Volume per atom and density for crystals of two elements

Calculated values of volume per atom and density are reported here for 10 crystals of two elements. They were obtained with GPAW at the BLYP+D4 level. The mean atomic mass listed in the table is not a calculated quantity but follows directly from the chemical formula.

| crystal | volume per atom (Å³) | mean atomic mass (u) | density (g/cm³) |
|---|---|---|---|
| SiC (wurtzite) | 10.35 | 20.05 | 3.2 |
| HfO2 (fluorite) | 10.96 | 70.16 | 10.6 |
| SnO2 (rutile) | 12.31 | 50.24 | 6.8 |
| PtS2 (CdI2 type) | 17.68 | 86.40 | 8.1 |
| TaS2 (P6_3/mmc) | 19.19 | 81.69 | 7.1 |
| HfS2 (CdI2 type) | 22.25 | 80.87 | 6.0 |
| SnS2 (CdI2 type) | 22.36 | 60.94 | 4.5 |
| CdS (zinc blende) | 25.40 | 72.23 | 4.7 |
| SnSe2 (CdI2 type) | 25.98 | 92.22 | 5.9 |
| HgSe (zinc blende) | 30.33 | 139.78 | 7.7 |

- HgSe shows the largest volume per atom of all entries, 30.33 Å³. At the other end of the range lies SiC, with 10.35 Å³.
- The mean atomic mass and the volume per atom are positively correlated in this set, in that a higher mean atomic mass usually goes together with a larger volume per atom.
- PtS2 and SnS2 provide a counterexample. The mean atomic mass of PtS2 is higher (86.40 u against 60.94 u), but the volume per atom of PtS2 is smaller (17.68 Å³ against 22.36 Å³).
- Another such case involves TaS2 and CdS. Here TaS2 has the higher mean atomic mass (81.69 u versus 72.23 u), whereas its volume per atom (19.19 Å³) is smaller than that of CdS (25.40 Å³).